This table holds calculated band gap and effective hole mass for 9 crystals that contain aluminium. The method is SCAN, and the program is VASP. The crystal structures were relaxed beforehand with PBEsol, a different method from the one used here. Mean atomic mass is given for reference. It is determined by the formula, not computed.

```
crystal            band gap (eV)  mean atomic mass (u)  hole mass (mₑ)
Sc2AlInO6 (R3)              4.16                    33             1.8
AlInP2 (Pmn2_1)             1.86                    51             0.3
Al2AsP (R3m)                1.68                    40             0.3
YScAlN3 (Imm2)              0.97                    34             0.4
Sc2Al2GaInN6 (P1)           2.48                    34             0.7
ScAl5N6 (P3m1)              3.43                    22             1.5
ZnAlInO4 (R3m)              2.30                    39             2.2
Al3As2P (Cmc2_1)            2.13                    44             0.4
Al2GaN3 (P3m1)              3.37                    28             0.7
```

Crystals with a larger effective hole mass mostly have a larger band gap too. AlInP2 and YScAlN3 are one counterexample. The effective hole mass of YScAlN3 (0.4 mₑ) is larger than that of AlInP2 (0.3 mₑ), but the band gap of YScAlN3 (0.97 eV) is smaller than that of AlInP2 (1.86 eV).